# Films with (11-20) faces: calculated electron affinity, ionisation energy and minimum direct gap

Listed below are 13 films with (11-20) faces together with their electron affinity, ionisation energy and minimum direct gap. These values were obtained from HSE06@PBE calculations in GPAW. The geometries were taken from an earlier relaxation with PBE.

```
crystal	crystal structure	film	electron affinity (eV)	ionisation energy (eV)	minimum direct gap (eV)
HfSiC2(11-20)	P3m1	8.3 Å	2.617	4.023	1.53
NaBiTe2(11-20)	R-3m	6.8 Å	3.937	4.867	0.93
AlBAs2(11-20)	R3m	16.7 Å	4.079	5.010	1.40
Al2Ga2BiSbP2(11-20)	–	8 Å, Bi at the surface	3.466	5.067	1.60
LiGaAsI(11-20)	R3m	6.2 Å	3.892	5.496	1.61
GaAlAs2(11-20)	R3m	6.1 Å	4.628	5.560	1.11
Mg2PBr(11-20)	R3m	12.7 Å	3.874	5.602	1.75
Ga3AsP2(11-20)	P3m1	3.9 Å	3.384	5.902	2.66
MgBeO2(11-20)	P3m1	9.1 Å	1.644	6.735	5.10
BN(11-20)	wurtzite	5.1 Å	2.045	7.475	5.43
ZnO(11-20)	wurtzite	6.6 Å	4.540	7.617	3.10
Al2O3(11-20)	R3m	9.1 Å	3.064	8.045	5.11
RbKGeF6(11-20)	P3m1	5.9 Å	1.707	9.365	7.66
```

A tendency is apparent: where the minimum direct gap is larger, the electron affinity is usually smaller. One exception is ZnO(11-20), compared with HfSiC2(11-20). Although the minimum direct gap of ZnO(11-20) is larger (3.10 eV against 1.53 eV), its electron affinity (4.540 eV) is larger than that of HfSiC2(11-20) (2.617 eV). MgBeO2(11-20) and Al2O3(11-20) have almost equal minimum direct gaps, 5.10 eV and 5.11 eV. Their electron affinities, however, are clearly different: 1.644 eV and 3.064 eV. At 4.628 eV, the electron affinity of GaAlAs2(11-20) is the largest in this set. That of MgBeO2(11-20), at 1.644 eV, is the smallest. The 4 crystals that contain arsenic have a mean electron affinity of 3.996 eV, compared with 2.988 eV for the remaining crystals.